The following table gives calculated values of mean nearest-neighbour distance and band gap for 7 films with (11-20) faces. The calculations were carried out in VASP 6.6.1 at the PBE level.

```
crystal          crystal structure                     film  mean nearest-neighbour distance (Å)  band gap (eV)
Al5As3P2(11-20)                R3m                    8.0 Å                               2.3937          1.243
Al2AsP(11-20)                 P3m1                    6.0 Å                               2.3748          1.099
Ru(11-20)                      hcp                    8.2 Å                               2.5982          0.000
Sb2As3(11-20)                    –  10 Å, Sb at the surface                               2.5932          0.000
TaN(11-20)                 WC type                   10.3 Å                               2.1745          0.000
TaVN2(11-20)                 P-6m2                    4.3 Å                               2.0135          0.000
Mg3SeO2(11-20)               P-3m1                    9.9 Å                               2.1240          0.000
```

The mean nearest-neighbour distance of Ru(11-20), 2.5982 Å, is the largest in the set, whereas that of TaVN2(11-20), 2.0135 Å, is the smallest. Across this table, the mean nearest-neighbour distance and the band gap show no clear relation to each other.